# Table of longitudinal speed of sound and elastic constant C11: crystals of three elements

Values: longitudinal speed of sound and elastic constant C11 of 13 crystals of three elements, obtained from r2SCAN calculations run in VASP.

| crystal | longitudinal speed of sound (km/s) | C11 (GPa) |
|---|---|---|
| AlGa2N3 (P-3m1) | 8.8 | 549.1 |
| SnSiO4 (P-42_1m) | 8.6 | 328.5 |
| CsSbO3 (cubic perovskite) | 6.2 | 257.6 |
| LuNiBi (half-Heusler) | 3.9 | 186.1 |
| MgCdSe2 (P-3m1) | 4.2 | 105.6 |
| Ga2GeSe (I-42d) | 4.6 | 91.3 |
| AgSbS2 (R3m) | 3.8 | 82.5 |
| Cd6TeS5 (P31m) | 4.0 | 79.2 |
| MgSnAs2 (I-42d) | 4.5 | 75.7 |
| GaAgTe2 (P-4m2) | 3.4 | 73.8 |
| Cd2TeS (R3m) | 3.5 | 65.8 |
| Mg2TeSe (I-42d) | 4.3 | 55.9 |
| RbCdBr3 (cubic perovskite) | 3.3 | 53.5 |

The longitudinal speed of sound ranges from 3.3 km/s for RbCdBr3 to 8.8 km/s for AlGa2N3. In most pairs of crystals, the one with the higher elastic constant C11 also has the higher longitudinal speed of sound. Compare LuNiBi and MgSnAs2: the elastic constant C11 is 186.1 GPa against 75.7 GPa, so higher for LuNiBi, but the longitudinal speed of sound of LuNiBi, 3.9 km/s, is lower than the 4.5 km/s of MgSnAs2. The same holds for AgSbS2 relative to Mg2TeSe: with 82.5 GPa against 55.9 GPa, AgSbS2 has the higher elastic constant C11, and its longitudinal speed of sound is nevertheless lower, at 3.8 km/s against 4.3 km/s.